# Calculated surface energy and work function of films with (100) faces

Calculations with PBEsol, carried out in VASP 6.6.1, provide the surface energy and work function of the 7 films with (100) faces listed in the table below.

```
crystal        crystal structure    film  surface energy (J/m²)  work function (eV)
Na3In(100)                I4/mmm   4.8 Å                    0.3               2.708
CaPd2As2(100)             I4/mmm   6.4 Å                    0.9               4.119
Al2Ga(100)                  C2/m  14.1 Å                    0.7               4.184
AuSn2(100)                  Pbca  10.4 Å                    0.6               4.303
WMo3C4(100)                 Imm2   7.2 Å                    3.8               4.429
CoGe(100)                   C2/m   5.7 Å                    2.0               4.515
FeCo4(100)                  C2/m  10.7 Å                    2.9               4.736
```

Of the crystals in the table, WMo3C4(100) has the highest surface energy (3.8 J/m²) and Na3In(100) the lowest (0.3 J/m²). A tendency can be observed for the work function to be larger in crystals whose surface energy is higher, though not without exceptions. The tendency does not hold for CaPd2As2(100) and AuSn2(100). The surface energy is 0.9 J/m² for CaPd2As2(100) and 0.6 J/m² for AuSn2(100), but the work function of CaPd2As2(100), 4.119 eV, is smaller than the 4.303 eV of AuSn2(100).